## Crystals of space group P-6m2 that contain copper: transverse speed of sound and Young's modulus

Using SevenNet and SevenNet-0, the transverse speed of sound and Young's modulus were calculated for 9 crystals of space group P-6m2 that contain copper. The results are tabulated below.

```
crystal  transverse speed of sound (km/s)  Young's modulus (GPa)
Al2CuAg                             1.801                  54.91
Al5CuAg                             2.158                  58.88
Cu5Pt3                              1.451                  79.09
CoCu7                               1.871                  79.28
Al5CuIr                             2.210                  82.71
Co2CuAg                             2.303                 130.49
Co3Cu                               2.345                 135.54
Co5Cu                               2.373                 140.56
Co2NiCu                             2.708                 178.44
```

Among the crystals listed, Co2NiCu has the highest Young's modulus, at 178.44 GPa, while Al2CuAg has the lowest, at 54.91 GPa. Crystals with a higher transverse speed of sound tend to have a higher Young's modulus as well, although the trend is not without exceptions. One departure concerns Al2CuAg and Cu5Pt3. The transverse speed of sound is 1.801 km/s for Al2CuAg and 1.451 km/s for Cu5Pt3, while the Young's modulus is 54.91 GPa and 79.09 GPa respectively, so the Young's modulus of Al2CuAg is lower despite the higher transverse speed of sound.